Table of band gap and formation energy for crystals that contain scandium

Listed here are 9 crystals that contain scandium and their band gap and formation energy, each value calculated by VASP with MS0.

| crystal | structure | band gap (eV) | formation energy (eV/atom) |
|---|---|---|---|
| ScAuO2 | P6_3/mmc | 2.074 | -2.39 |
| MgSc3O | Pm-3m | 0.000 | -1.28 |
| Sc3ZnO | Pm-3m | 0.000 | -1.46 |
| LiScO2 | P6_3/mmc | 4.410 | -3.08 |
| RbScO2 | P6_3/mmc | 1.609 | -2.62 |
| Sc3CuO | Pm-3m | 0.000 | -1.34 |
| Sc2AgAsSe2 | I-4m2 | 1.259 | -1.02 |
| CuScO2 | P6_3/mmc | 2.519 | -2.55 |
| ScGaO3 | R-3c | 4.293 | -2.72 |

A higher formation energy generally goes with a smaller band gap here, though not in every case. One exception: the formation energy of Sc2AgAsSe2 is higher than that of Sc3ZnO, -1.02 eV/atom against -1.46 eV/atom, yet its band gap, 1.259 eV, is larger than 0.000 eV.